This table holds Young's modulus, Fermi velocity and longitudinal speed of sound of 10 crystals that contain aluminium. Each value is a PBEsol result from VASP.

```
crystal,Young's modulus (GPa),mean Fermi velocity (×10⁵ m/s),longitudinal speed of sound (km/s)
ZnAlPd (half-Heusler),38,10.314,4.45
ZnAlAu (half-Heusler),49,12.021,3.81
YAlAs2 (P4/mmm),101,5.907,5.07
Al3Ag (P4/mmm),108,11.103,5.54
AlCu2Ag (P-3m1),120,8.191,4.89
AlNiCu (Imm2),141,6.279,5.77
Nb2AlCu (Pmmm),154,3.915,5.71
TiAlCo (I4mm),194,2.336,6.75
AlRh (NiAs type),199,5.098,6.08
AlCuIrRu (P4mm),263,2.736,5.47
```

Sorting by longitudinal speed of sound brings out a trend. A higher longitudinal speed of sound generally means a higher Young's modulus. Against the trend, AlNiCu has a higher longitudinal speed of sound than AlCuIrRu, 5.77 km/s against 5.47 km/s, and a Young's modulus that is lower, 141 GPa against 263 GPa. With longitudinal speed of sound values of 5.54 km/s and 5.47 km/s, Al3Ag and AlCuIrRu are almost alike. In Young's modulus they are not: 108 GPa against 263 GPa. TiAlCo has the highest longitudinal speed of sound in the table, 6.75 km/s. ZnAlAu has the lowest, 3.81 km/s.